**Computed values of Debye temperature, longitudinal speed of sound and volume per atom, crystals that contain oxygen**

Here you find 7 crystals that contain oxygen, each with its Debye temperature, longitudinal speed of sound and volume per atom. These numbers come from MACE-MPA-0 calculations run in MACE.

\begin{tabular}{lrrrr}
\hline
crystal & structure & elastic Debye temperature (K) & longitudinal speed of sound (km/s) & volume per atom (Å³) \\
\hline
HfCdCu2O4 & C2/m & 275.93 & 4.513 & 14.8 \\
SrBiSbO6 & P312 & 335.42 & 4.645 & 15.9 \\
MgRh4O8 & R3m & 321.34 & 5.092 & 12.3 \\
ScGa2InO6 & Imm2 & 525.59 & 6.819 & 11.7 \\
Ti2TaRuO8 & Immm & 551.83 & 7.166 & 11.2 \\
MoTeO6 & P4mm & 597.81 & 7.586 & 14.2 \\
AlBO3 & R-3c & 996.89 & 10.580 & 8.2 \\
\hline
\end{tabular}

Crystals with a larger volume per atom mostly have a lower longitudinal speed of sound. An exception: MoTeO6 has a volume per atom of 14.2 Å³ and ScGa2InO6 one of 11.7 Å³, so the volume per atom of MoTeO6 is larger. Even so, the longitudinal speed of sound of MoTeO6 (7.586 km/s) is higher than that of ScGa2InO6 (6.819 km/s). Of all crystals here, AlBO3 comes out with the smallest volume per atom, 8.2 Å³. At the other end is SrBiSbO6, with 15.9 Å³. Whether all of these crystals can be made is not something these calculations answer. A few of them are known only on paper.